This table covers 9 crystals that contain aluminium. For each it gives mean nearest-neighbour distance, minimum optical phonon frequency and elastic constant C13, as calculated with EAM using LAMMPS 22 Jul 2025.

| crystal | mean nearest-neighbour distance (Å) | min. optical phonon at Γ (cm⁻¹) | C13 (GPa) |
|---|---|---|---|
| Al2CuAg2 (R3m) | 2.759 | 51.14 | 74 |
| Al2CuAg (R3m) | 2.738 | 71.30 | 78 |
| Al5Co (R-3c) | 2.706 | −85.59 | 56 |
| AlFeCu3Pd3 (P-4m2) | 2.660 | 98.73 | 127 |
| AlFeCo3Pd3 (P-4m2) | 2.653 | 108.28 | 139 |
| Al2Cu2Au3Pd2 (P3m1) | 2.644 | 31.36 | 76 |
| AlCu2Ag (R3m) | 2.634 | 60.78 | 85 |
| Al4CuPt3 (R3) | 2.564 | 50.07 | 115 |
| Al2CuPt2 (P3m1) | 2.496 | 53.14 | 85 |

The elastic constant C13 and the minimum optical phonon frequency tend to go together. A higher elastic constant C13 usually comes with a higher minimum optical phonon frequency. Not every pair fits. For Al4CuPt3 the elastic constant C13 is 115 GPa, for Al2CuAg it is 78 GPa, so Al4CuPt3 has the higher elastic constant C13. Its minimum optical phonon frequency, 50.07 cm⁻¹, is still lower than that of Al2CuAg, 71.30 cm⁻¹. The mean elastic constant C13 is 114 GPa for the 3 crystals that contain palladium and 82 GPa for the rest. Negative frequencies in the table stand for imaginary ones. An imaginary frequency means the structure is not stable in this form.